Crystals that contain potassium: calculated band gaps

For 6 crystals that contain potassium, the band gaps were calculated with PBEsol using SIESTA 5.4.2, and the results are collected in the table. Before these calculations, the structures were relaxed with r2SCAN. The mean atomic mass was taken from the chemical formula and was not calculated.

```
crystal,mean atomic mass (u),band gap (eV)
CsKTiAg2Te4 (Pma2),105.1,0.997
KLaRu2O6 (I-42m),47.6,0.000
KLaNb2O6 (P4/mmm),46.0,0.000
K2InBO4 (F-43m),33.5,1.981
KLiNb2O6 (C2),32.8,3.511
K3NaCr2O8 (P-3m1),26.6,2.945
```

Crystals with a larger band gap mostly had a lower mean atomic mass. Comparing CsKTiAg2Te4 with KLaNb2O6 went against the tendency: the band gap of CsKTiAg2Te4 was larger (0.997 eV against 0.000 eV), yet its mean atomic mass was higher (105.1 u against 46.0 u).